### Calculated maximum atomic spin moments of crystals that contain europium

The table below lists the maximum atomic spin moments of 6 crystals that contain europium, calculated with LDA (VWN) in FLEUR MaX-R8.1. The crystal structures used in these calculations had previously been relaxed with PBEsol. The mean atomic mass listed in the table is not a result of the calculations but follows directly from the chemical formula.

```
crystal   structure  mean atomic mass (u)  max. spin moment of an atom (μB)
Eu2TeS       P4/mmm                   116                              6.77
EuPtGe3        I4mm                   113                              6.69
Eu2TeSe      P4/mmm                   128                              6.78
EuAg3Hg2       Cmmm                   146                              6.78
EuCd2Ag3       Cmmm                   117                              6.76
Eu2ZnCd      P4/mmm                   120                              6.75
```

Crystals with a larger maximum atomic spin moment tend to have a higher mean atomic mass as well, although the relation is not strict. Not every pair follows the trend, however. Eu2TeS has a larger maximum atomic spin moment than Eu2ZnCd, with 6.77 μB compared with 6.75 μB, but its mean atomic mass of 116 u is lower than the 120 u of Eu2ZnCd.